Each row holds one of 12 films with (110) faces that contain copper. The columns give the surface energy, mean nearest-neighbour distance and work function, calculated with PBE in VASP 6.6.1.

| crystal | crystal structure | film | surface energy (J/m²) | mean nearest-neighbour distance (Å) | work function (eV) |
|---|---|---|---|---|---|
| NiCu(110) | P4/mmm | 10.6 Å | 1.9 | 2.480 | 4.8 |
| ScCu(110) | CsCl type | 9.2 Å | 1.3 | 2.688 | 3.5 |
| Al2CuRu(110) | Cmme | 8.7 Å | 1.6 | 2.525 | 4.6 |
| CuPd(110) | CsCl type | 12.8 Å | 1.4 | 2.598 | 5.0 |
| AlCoCu(110) | half-Heusler | 7.8 Å | 0.9 | 2.353 | 4.1 |
| Al3InCu2(110) | Fmm2 | 4.4 Å | 0.9 | 2.528 | 4.3 |
| AlCu(110) | P4/mmm | 10.3 Å | 1.1 | 2.597 | 4.5 |
| TiCu(110) | P4/nmm | 4.4 Å | 1.8 | 2.509 | 4.2 |
| Zr2CuOs(110) | P4/mmm | 9.2 Å | 1.6 | 2.740 | 4.0 |
| AlNiCu(110) | half-Heusler | 3.9 Å | 1.2 | 2.381 | 4.5 |
| Cu2Pt(110) | Immm | 10.9 Å | 1.3 | 2.638 | 5.1 |
| MgCuSn(110) | half-Heusler | 8.8 Å | 0.9 | 2.666 | 4.3 |

The work function and the surface energy show no clear relation in this table. The work function ranges from 3.5 eV for ScCu(110) to 5.1 eV for Cu2Pt(110).